### Minimum direct gaps of crystals that contain cadmium

The minimum direct gaps given here for 8 crystals that contain cadmium were calculated, with HSE06 as the method and PySCF as the code. The crystal structures were relaxed beforehand with PBE, a different method from the one used for these values. The mean atomic mass is listed for reference and follows from the formula, not from any calculation.

| crystal | mean atomic mass (u) | minimum direct gap (eV) |
|---|---|---|
| CdF2 (fluorite) | 50.1 | 5.0 |
| CsCdCl3 (cubic perovskite) | 70.3 | 3.2 |
| CdS (zinc blende) | 72.2 | 1.7 |
| ZnCdSe2 (P3m1) | 83.9 | 1.3 |
| ZnCdSe2 (Pmc2_1) | 83.9 | 1.5 |
| Cd2TeSe (P3m1) | 107.8 | 0.7 |
| In2CdTe2Se2 (C2) | 107.9 | 1.3 |
| Cd2Hg2Te3Se (Cm) | 136.0 | 0.2 |

As a rule, the mean atomic mass tends to be lower where the minimum direct gap is larger. Against the tendency, the mean atomic mass of In2CdTe2Se2 is higher than that of Cd2TeSe (107.9 u against 107.8 u), even though In2CdTe2Se2 has the larger minimum direct gap (1.3 eV against 0.7 eV). Splitting the table helps here: 5 crystals contain selenium, with a mean minimum direct gap of 1.0 eV, while the other crystals average 3.3 eV.